# Gap between filled and empty levels, change in volume per atom and substitution energy in point defects in crystals that contain fluorine

This entry collects gap between filled and empty levels, change in volume per atom and substitution energy for 9 point defects in crystals that contain fluorine. None of the values is measured: I calculated all of them in Quantum ESPRESSO 7.5 with PBEsol.

| crystal | crystal structure | defect | gap between filled and empty levels (eV) | change in volume (%) | substitution energy (eV) |
|---|---|---|---|---|---|
| LiF | wurtzite | S-doped, cell of 36 atoms | 0.0 | 4.95 | 6.5 |
| CrF3 | R-3c | Co-doped, cell of 32 atoms | 0.3 | -2.09 | 3.5 |
| SnPbF4 | C222_1 | Sb-doped, cell of 24 atoms | 0.0 | -0.44 | 2.2 |
| BaLiF3 | cubic perovskite | Mg-doped, cell of 40 atoms | 0.0 | 2.05 | 2.2 |
| TlPF6 | R-3m | Pb-doped, −1% biaxial strain in the (0001) plane, cell of 32 atoms | 0.4 | 2.96 | 2.2 |
| KBe2BO3F2 | R32 | Ba-doped, cell of 36 atoms | 0.0 | 3.41 | 0.9 |
| Sr2AsF | P4/mmm | Te-doped, −3% biaxial strain in the (001) plane, cell of 32 atoms | 0.0 | 1.01 | -0.1 |
| CsRbNiF6 | F-43m | Ba-doped, cell of 36 atoms | 0.0 | -2.88 | -3.8 |
| AgAuF4 | I4/mcm | K-doped, cell of 24 atoms | 1.0 | 3.88 | -4.2 |

The highest substitution energy in the table belongs to S-doped LiF (6.5 eV), the lowest to K-doped AgAuF4 (-4.2 eV). In this table the substitution energy and the gap between filled and empty levels show no clear relation. All defects here are neutral. Their energies refer to atoms exchanged with the pure elements.